This table covers 12 crystals that contain molybdenum. The Young's modulus and elastic constant C33 shown for each were computed with PET-OMat-S, and the runs were done in UPET 0.3.1.

\begin{tabular}{lrrr}
\hline
crystal & structure & Young's modulus (GPa) & C33 (GPa) \\
\hline
TlMo6Te8 & R-3 & 56.52 & 112 \\
WMoPb2O8 & I-4 & 61.70 & 87 \\
Hf2MoC3 & P6\_3mc & 112.77 & 169 \\
TiMo3 & P4/mmm & 137.62 & 333 \\
Ta5Mo3 & P4/mmm & 153.25 & 321 \\
NbMoN2 & P4/mmm & 220.10 & 572 \\
VMoN2 & R-3m & 241.89 & 352 \\
TaW2Mo & P4/mmm & 259.25 & 419 \\
NbW2Mo & P4mm & 269.01 & 420 \\
MoSi2 & P6\_222 & 333.78 & 371 \\
WMoC & P3m1 & 358.17 & 494 \\
TaMoN2 & P6\_3/mmc & 589.56 & 804 \\
\hline
\end{tabular}

The elastic constant C33 spans from 87 GPa for WMoPb2O8 to 804 GPa for TaMoN2. There is a tendency for the Young's modulus and the elastic constant C33 to rise together, so a higher Young's modulus usually comes with a higher elastic constant C33. The trend does not hold for MoSi2 and NbMoN2. With 333.78 GPa against 220.10 GPa, MoSi2 has the higher Young's modulus, and still its elastic constant C33, at 371 GPa, is lower than that of NbMoN2, at 572 GPa. Crystals that contain nitrogen, 3 in this table, average 576 GPa in elastic constant C33, while the others average 303 GPa.